Crystals of two elements: volume per atom, Poisson's ratio, effective hole mass and effective electron mass

Here you will find 6 crystals of two elements, each with its volume per atom, Poisson's ratio, effective hole mass and effective electron mass. None of these values are measured. They come from WC calculations run in SIESTA 5.4.2.

| crystal | volume per atom (Å³) | Poisson's ratio | hole mass (mₑ) | electron mass (mₑ) |
|---|---|---|---|---|
| PbSe (rock salt) | 29.03 | 0.27 | 0.11 | 0.115 |
| Si5Sn3 (P-43m) | 25.38 | 0.24 | 0.15 | 0.164 |
| Cu2O (Pn-3m) | 12.68 | 0.49 | 0.36 | 0.860 |
| ZnO (wurtzite) | 11.89 | 0.40 | 0.46 | 0.150 |
| SiC (zinc blende) | 10.52 | 0.16 | 0.50 | 0.291 |
| MgS (wurtzite) | 23.07 | 0.37 | 0.67 | 0.241 |

The Poisson's ratio ranges from 0.16 for SiC to 0.49 for Cu2O. Knowing the Poisson's ratio of a crystal in this table tells you little about its effective electron mass.